## Table of formation energy and elastic constant C13, crystals that contain copper

We calculated formation energy and elastic constant C13 for 10 crystals that contain copper. The runs used MACE-MPA-0 in MACE. Results are in the table.

| crystal | structure | formation energy (eV/atom) | C13 (GPa) |
|---|---|---|---|
| Fe2NiCuPt4 | P4/mmm | −0.195 | 181 |
| Al2Ni3Cu | P4/mmm | −0.457 | 144 |
| CoCu2Pt | P4mm | −0.013 | 139 |
| Ti2ZnCuO6 | R3 | −2.302 | 114 |
| TiTaCu2Ag | I4mm | 0.080 | 106 |
| CdCu5O6 | P3m1 | −0.625 | 94 |
| CoCu | NiAs type | 0.141 | 78 |
| CuPdSnBi | P3m1 | −0.190 | 53 |
| Th2Cu | I4/mcm | −0.101 | 49 |
| In4CuPd | I422 | −0.210 | 49 |

No clear link between the formation energy and the elastic constant C13 appears in these results. Caveat: a calculated result does not mean the crystal can be made. Some of these crystals exist only on paper.